Listed here are 8 crystals of space group Pnma with their lattice parameter a, density and static permittivity, each obtained from an r2SCAN calculation in the unnamed plane-wave code.

\begin{tabular}{lrrr}
\hline
crystal & a (Å) & density (g/cm³) & static relative permittivity \\
\hline
BaCl2 & 7.9051 & 3.888 & 10 \\
BaBr2 & 8.3227 & 4.759 & 10 \\
CaF2 & 5.9267 & 3.523 & 11 \\
BaF2 & 6.6925 & 5.429 & 11 \\
LaScSe3 & 7.5518 & 5.384 & 23 \\
Lu3NbO7 & 7.2663 & 8.693 & 25 \\
La3NbO7 & 7.7605 & 6.198 & 32 \\
LuTa3O9 & 6.3650 & 9.608 & 40 \\
\hline
\end{tabular}

Of the crystals listed, 3 contain oxygen. Their mean static permittivity is 32, while the remaining ones average 13. In general, the static permittivity is higher where the density is higher, with some exceptions. Against this trend, BaBr2 has a higher density than CaF2 (4.759 g/cm³ and 3.523 g/cm³), but its static permittivity of 10 is lower than the 11 of CaF2.